The shear modulus and transverse speed of sound of 13 crystals of four elements were computed with UPET 0.3.1, using PET-MAD-S 1.6, and are shown in the following table.

| crystal | shear modulus (GPa) | transverse speed of sound (km/s) |
|---|---|---|
| ZrHf2C2N (P3m1) | 164.1 | 3.889 |
| Hf2TaCN2 (Pm) | 143.8 | 3.222 |
| Ga3AsPN (Imm2) | 57.8 | 3.347 |
| Y3Ag3Si2Pb (P-6) | 45.0 | 2.477 |
| ScAl2GaS6 (R3) | 39.2 | 3.477 |
| Ga6Sb3AsP2 (P3m1) | 36.8 | 2.679 |
| La3GaIn2Pt3 (Amm2) | 35.2 | 1.846 |
| YMgScOs (F-43m) | 31.7 | 2.114 |
| Ga3InSb2As2 (Fmm2) | 31.2 | 2.386 |
| AlInBiAs (Pmm2) | 25.0 | 2.063 |
| Rb4TiPtF12 (P-3m1) | 16.2 | 1.863 |
| In2Au2SeS3 (C2) | 12.4 | 1.369 |
| CsPbIF2 (Pmmm) | 5.4 | 1.003 |

The transverse speed of sound ranges from 1.003 km/s for CsPbIF2 to 3.889 km/s for ZrHf2C2N. As a rule, the transverse speed of sound is higher where the shear modulus is higher, though the rule is not strict. One exception is Hf2TaCN2. Its shear modulus is higher than that of ScAl2GaS6 (143.8 GPa against 39.2 GPa), and still its transverse speed of sound, at 3.222 km/s, is lower than that of ScAl2GaS6, at 3.477 km/s. Averaged over the 3 crystals that contain nitrogen, the transverse speed of sound is 3.486 km/s. The remaining crystals give a mean of 2.128 km/s.